### Table of density of states near the Fermi level and work function for a set of single layers that contain oxygen

Listed below are the density of states near the Fermi level and work function of 6 single layers that contain oxygen. All values are calculated, with rSCAN as the method and GPAW as the program. Before the present calculations, PBEsol had been used to relax the crystal structures.

```
crystal  DOS within 0.2 eV of the Fermi level (states/eV per atom)  work function (eV)
Nb2CO2                                                       0.190               5.887
FeCoO4                                                       0.292               7.741
V2CO2                                                        0.311               6.812
VClO                                                         0.352               5.644
FeRhO4                                                       0.400               7.312
NbO2                                                         0.724               7.234
```

No clear relation between density of states near the Fermi level and work function is apparent in this table. At the upper end of the range, NbO2 reaches a density of states near the Fermi level of 0.724 states/eV per atom. At the lower end stands Nb2CO2, with 0.190 states/eV per atom.